Ran 8 crystals of space group P-6m2 that contain chlorine in the unnamed plane-wave code with r2SCAN. The table lists the resulting band gap, volume per atom and density.

| crystal | band gap (eV) | volume per atom (Å³) | density (g/cm³) |
|---|---|---|---|
| Ca2BrCl3 | 4.55 | 35.1 | 2.10 |
| Cd2BrCl3 | 1.62 | 30.7 | 3.70 |
| Mg2BrCl3 | 3.58 | 26.7 | 2.43 |
| CsRbNi2Cl6 | 2.31 | 26.0 | 3.51 |
| ScZn2Te3Cl | 0.32 | 24.2 | 5.82 |
| Ti2Pb2P3Cl3 | 0.00 | 21.1 | 5.58 |
| Li2AsCl | 0.00 | 18.9 | 2.73 |
| ScCu2N2Cl | 0.00 | 12.9 | 5.07 |

The 3 crystals that contain bromine average 3.25 eV in band gap. The others average 0.53 eV. Most crystals here follow one pattern. The larger the band gap, the larger the volume per atom. A few break it. One case that does not fit: Mg2BrCl3 against Cd2BrCl3. The band gap of Mg2BrCl3 is larger (3.58 eV against 1.62 eV). Its volume per atom is smaller (26.7 Å³ against 30.7 Å³).